# Calculated minimum direct gap and lattice parameter a for crystals of space group R-3m

For 7 crystals of space group R-3m, the table reports the minimum direct gap and lattice parameter a. These are calculated values: SIESTA was used with revPBE+D3 throughout. The column with the mean atomic mass is derived from the formula of each crystal rather than calculated.

```
crystal  mean atomic mass (u)  minimum direct gap (eV)  a (Å)
MgCl2                      32                      5.6  3.669
MgBr2                      61                      4.6  3.851
MgI2                       93                      3.8  4.164
GaAlN2                     31                      2.8  2.935
RbLuSe2                   105                      2.8  4.169
NaInO2                     42                      2.0  3.280
Sb2S3                      68                      0.3  3.962
```

Crystals with a higher mean atomic mass mostly have a larger lattice parameter a as well, though not in every case. Not every pair follows the trend. NaInO2, whose mean atomic mass is higher than that of MgCl2 (42 u versus 32 u), has a lattice parameter a of 3.280 Å, which is smaller than the 3.669 Å found for MgCl2. The lattice parameter a increases step by step along MgCl2 3.669 Å, MgBr2 3.851 Å, MgI2 4.164 Å, where one element is exchanged for the one below it in the same group. The largest lattice parameter a in the table belongs to RbLuSe2, at 4.169 Å. The smallest belongs to GaAlN2, at 2.935 Å.